Below are 7 films with (001) faces that contain phosphorus with their surface energy, work function and density of states near the Fermi level. I computed every value in VASP 6.6.1 at the r2SCAN level.

```
crystal       crystal structure    film  surface energy (J/m²)  work function (eV)  DOS within 0.2 eV of the Fermi level (states/eV per atom)
ErP(001)              rock salt   5.6 Å                  0.758                4.04                                                       2.05
NbNi4P2(001)           P4_2/mnm   5.3 Å                  2.153                4.71                                                       0.82
CuPSe(001)                 Pnma   8.0 Å                  1.094                5.19                                                       0.56
CoWP(001)                  Pnma   6.7 Å                  2.591                4.26                                                       0.55
WP(001)                    Pnma   9.3 Å                  2.298                4.88                                                       0.52
GaP(001)              rock salt  10.2 Å                  0.410                4.80                                                       0.47
MgCu4P2(001)           P4_2/mnm   9.3 Å                  0.973                4.88                                                       0.16
```

The surface energy and the density of states near the Fermi level do not follow each other in any clear way here. In this table CoWP(001) reaches the highest surface energy, 2.591 J/m², while GaP(001) has the lowest surface energy, 0.410 J/m².